The table lists the volume per atom, density, minimum optical phonon frequency and elastic constant C12 of 10 crystals that contain tin. We calculate all values with PET-OMAD-S in UPET.

| crystal | structure | volume per atom (Å³) | density (g/cm³) | min. optical phonon at Γ (cm⁻¹) | C12 (GPa) |
|---|---|---|---|---|---|
| Cs2CdSnCl6 | P4/mmm | 30.82 | 3.824 | 29.68 | 10.39 |
| Sc6SnB2Sb | P4/mmm | 19.37 | 4.559 | 91.04 | 27.05 |
| CdSnTeSe | P3m1 | 32.92 | 5.519 | 43.20 | 49.94 |
| CaHfCd2Sn4 | P4/mmm | 23.06 | 8.264 | 66.35 | 56.94 |
| Cd2SnSe3 | I4/mmm | 23.56 | 6.817 | 30.48 | 58.07 |
| Al3Sn | P6_3/mmc | 18.95 | 4.375 | 53.26 | 59.17 |
| SiSnPb2P4 | I-4 | 24.45 | 5.816 | 26.48 | 60.42 |
| ZrSi2SnC2 | P3m1 | 15.46 | 5.193 | 33.25 | 109.94 |
| Mo6SnAs | Pm-3 | 15.51 | 10.298 | 115.78 | 126.53 |
| V6GeSn | P-6m2 | 14.06 | 7.336 | 48.15 | 897.36 |

- Of all the crystals here, V6GeSn shows the highest elastic constant C12, at 897.36 GPa, while Cs2CdSnCl6 shows the lowest elastic constant C12, at 10.39 GPa.
- The volume per atom and the elastic constant C12 mostly move in opposite directions: a larger volume per atom usually comes with a lower elastic constant C12.
- The trend breaks for SiSnPb2P4 and Sc6SnB2Sb. Although the volume per atom of SiSnPb2P4 is larger (24.45 Å³, compared with 19.37 Å³ for Sc6SnB2Sb), the elastic constant C12 of SiSnPb2P4 is higher (60.42 GPa, compared with 27.05 GPa).